**The band gaps of crystals that contain sulfur**

We consider here 9 crystals that contain sulfur, whose band gaps were computed with SCAN in VASP and are listed in the table that follows. Before these calculations, the structures were relaxed using PBEsol. Unlike the other columns, the mean atomic mass is fixed by the formula alone and was not calculated.

| crystal | band gap (eV) | mean atomic mass (u) |
|---|---|---|
| TaNbPb2S4 (P-6m2) | 0.00 | 102 |
| In2CuPS2 (I-4m2) | 0.20 | 65 |
| Eu2TeS (R-3m) | 0.00 | 116 |
| Zn4S3O (Cm) | 1.16 | 47 |
| TaVS5 (P2/m) | 0.00 | 56 |
| Ca5S4O (I4/mmm) | 2.58 | 34 |
| CdPbS2 (R-3m) | 1.06 | 96 |
| NbPbS2 (P6_3/mmc) | 0.00 | 91 |
| ZrS2 (P4_2/nmc) | 1.09 | 52 |

There is a general tendency for the band gap to be smaller in those crystals whose mean atomic mass is higher. Compare CdPbS2 with TaVS5. With 96 u against 56 u, CdPbS2 has a higher mean atomic mass, yet its band gap of 1.06 eV is larger than the 0.00 eV of TaVS5.